**Density and formation energy of crystals of three elements**

The following table contains calculated density and formation energy for 10 crystals of three elements. The calculations used PBE as implemented in VASP 6.6.1. The volumes here were calculated with PBE, which typically yields values slightly above the measured ones and hence slightly low densities.

```
crystal    structure  density (g/cm³)  formation energy (eV/atom)
CoNi2Pt          R3m            12.42                       0.026
PdWSi           I4mm            12.16                      −0.002
TaVC2           R-3m            10.44                      −0.542
TaMoAs2       P2_1/m            10.28                      −0.344
Al2Cu3Ag3       R-3m             7.84                      −0.045
Ti2Co3Ag        R-3m             7.57                       0.008
Al12CuPt3      Im-3m             6.65                      −0.360
ErVO4          I-4m2             5.76                      −2.620
ZrWS4            I-4             4.15                      −0.585
B8PN7             Cm             3.38                      −0.867
```

A higher formation energy tends to accompany a higher density, though not in every case. Contrary to this tendency, the density of Ti2Co3Ag (7.57 g/cm³) is lower than that of TaVC2 (10.44 g/cm³), even though the formation energy of Ti2Co3Ag (0.008 eV/atom) is higher than that of TaVC2 (−0.542 eV/atom). The density is highest for CoNi2Pt, at 12.42 g/cm³, and lowest for B8PN7, at 3.38 g/cm³.